Maximum atomic spin moment and gap between filled and empty levels of fluorine-doped crystals

For 19 fluorine-doped crystals, the maximum atomic spin moment and gap between filled and empty levels were calculated with PBEsol in the unnamed plane-wave code and are given in the table.

```
crystal      crystal structure                     defect  max. spin moment of an atom (μB)  gap between filled and empty levels (eV)
La5YO9                      Cm  F-doped, cell of 30 atoms                              0.03                                      0.26
Mg2SiO4                  P-3m1  F-doped, cell of 42 atoms                              0.12                                      0.55
YPO4                  I4_1/amd  F-doped, cell of 36 atoms                              0.12                                      1.06
Sr2GeO4                   Ama2  F-doped, cell of 42 atoms                              0.12                                      0.63
GeO2                  P4_12_12  F-doped, cell of 24 atoms                              0.13                                      0.41
Na2SO4                    Fddd  F-doped, cell of 28 atoms                              0.16                                      0.93
CaSeO4                  I4_1/a  F-doped, cell of 24 atoms                              0.16                                      0.45
LiNbO3                     R-3  F-doped, cell of 40 atoms                              0.18                                      0.27
SrRu2O6                  P-31m  F-doped, cell of 27 atoms                              0.22                                      0.00
GaCuW2O8                    P2  F-doped, cell of 24 atoms                              0.27                                      0.00
TiSiO4                      P2  F-doped, cell of 36 atoms                              0.30                                      0.12
InAgSe2O8                 C2/m  F-doped, cell of 48 atoms                              0.32                                      0.00
Ba3SrMo4O16                 P1  F-doped, cell of 48 atoms                              0.35                                      0.39
Ca2PtO4                   Pbam  F-doped, cell of 28 atoms                              0.43                                      0.12
NiMoO4                    P2/c  F-doped, cell of 24 atoms                              1.41                                      0.00
Ni2SiO4                 spinel  F-doped, cell of 28 atoms                              1.59                                      0.07
LiLa2FeO6                  R-3  F-doped, cell of 40 atoms                              2.10                                      0.00
Li2MnO3                   C2/m  F-doped, cell of 36 atoms                              2.88                                      0.26
V2Mn2O7                   C2/m  F-doped, cell of 33 atoms                              3.72                                      0.00
```

Maximum atomic spin moment and gap between filled and empty levels tend to move in opposite directions in this table. F-doped Li2MnO3 and F-doped SrRu2O6 do not fit. The maximum atomic spin moment is larger for F-doped Li2MnO3 (2.88 μB against 0.22 μB), while the gap between filled and empty levels of F-doped Li2MnO3 is larger (0.26 eV against 0.00 eV). F-doped Na2SO4 and F-doped La5YO9 also break the trend. F-doped Na2SO4 has the larger maximum atomic spin moment, 0.16 μB against 0.03 μB, yet its gap between filled and empty levels is larger than that of F-doped La5YO9, 0.93 eV against 0.26 eV.